Computed maximum zone-centre phonon frequency without LO shift, effective hole mass and Debye temperature: crystals that contain lithium

In this example we computed the maximum zone-centre phonon frequency without LO shift, effective hole mass and Debye temperature of 14 crystals that contain lithium. Every calculation used PBEsol and was run in the unnamed code.

```
crystal       structure  max. phonon at Γ, no LO shift (cm⁻¹)  hole mass (mₑ)  elastic Debye temperature (K)
LiNbO3              R3c                                 876.0             1.9                          564.2
Li2NbVO6           P4/m                                 845.6             1.8                          774.6
LiGaSe2           I-42d                                 341.4             0.4                          235.0
Li2BeSnS4           I-4                                 530.4             0.6                          339.6
LiAl3As2Se2       P-4m2                                 402.5             0.4                          308.3
RbLiTaNbO6          R3m                                 904.1             1.6                          390.8
LiTaO2         P6_3/mmc                                 678.4             0.7                          535.1
LiGaSeS      I2_12_12_1                                 371.9             0.5                          277.1
LiAgB2Te4           I-4                                 536.9             0.3                          227.9
LiGaS2            I-42d                                 380.5             0.6                          332.3
LiTa2AgSe6           R3                                 297.8             0.5                          191.4
NaLiAl2O4        C222_1                                 854.2             2.7                          590.4
CaLiBi           P4/nmm                                 356.2             0.2                          237.1
Li2ScInO4         I-4m2                                 574.6             0.8                          551.0
```

Of all the crystals, NaLiAl2O4 had the largest effective hole mass (2.7 mₑ), while CaLiBi had the smallest (0.2 mₑ). Next we compared the effective hole mass with the Debye temperature. Crystals with a larger effective hole mass mostly had a higher Debye temperature as well, though not in every case. Not all crystals followed this. Compared with CaLiBi, LiTa2AgSe6 had a larger effective hole mass, 0.5 mₑ against 0.2 mₑ, and still a lower Debye temperature, 191.4 K against 237.1 K. The 6 crystals that contain oxygen had a mean effective hole mass of 1.6 mₑ. For the other crystals the mean was 0.4 mₑ.